Listed here are 9 crystals of space group R3m that contain carbon together with their Fermi velocities. The calculations used r2SCAN as implemented in GPAW. The calculations start from structures already relaxed with PBEsol. Unlike the other columns, the mean atomic mass needs no calculation beyond the formula.

```
crystal  mean atomic mass (u)  mean Fermi velocity (×10⁵ m/s)
WMoC                    97.27                             6.0
HfTaCN                  96.36                             8.1
TaNbCN                  74.97                             8.4
HfCrSiC                 67.65                             2.5
WSiC2                   58.99                             3.5
TaSiC2                  58.26                             3.7
VMoC                    52.97                             3.7
MoSiC2                  37.01                             3.2
TiCrSiC                 34.99                             2.4
```

As a rule, the entries with a higher mean atomic mass are also those with a higher Fermi velocity. The trend does not hold for HfCrSiC and VMoC. Although the mean atomic mass of HfCrSiC is higher (67.65 u versus 52.97 u), its Fermi velocity is lower (2.5 ×10⁵ m/s versus 3.7 ×10⁵ m/s). At the top of the range in Fermi velocity stands TaNbCN with 8.4 ×10⁵ m/s. At the bottom stands TiCrSiC with 2.4 ×10⁵ m/s. The mean Fermi velocity is 3.1 ×10⁵ m/s among the 5 crystals that contain silicon and 6.5 ×10⁵ m/s among the others.